Using VASP 6.6.1 with PBEsol, we calculated the net spin moments per atom of 11 crystals of space group R3m. The results are tabulated here. No calculation enters the mean atomic mass, which is fixed by the formula.

| crystal | mean atomic mass (u) | net moment per atom (μB) |
|---|---|---|
| Nb2Co7Mo4 | 76 | 0.065 |
| CdCu3SiSnO8 | 41 | 0.214 |
| Li2Mn3FeO8 | 26 | 0.277 |
| KVSe2 | 62 | 0.500 |
| TiCrCoNiSb2 | 77 | 0.500 |
| HfCrCN | 64 | 0.560 |
| CoNiPd2 | 83 | 0.808 |
| LiFe6Si3Ge | 45 | 0.815 |
| Mn2CdCuSb2 | 88 | 1.289 |
| Mn3Cd2Te5 | 103 | 1.500 |
| LaTbFeCo3 | 88 | 1.569 |

A larger net spin moment per atom mostly goes with a higher mean atomic mass, though not in every case. An exception is LiFe6Si3Ge, whose net spin moment per atom of 0.815 μB exceeds that of TiCrCoNiSb2 (0.500 μB), yet whose mean atomic mass (45 u) is lower than that of TiCrCoNiSb2 (77 u).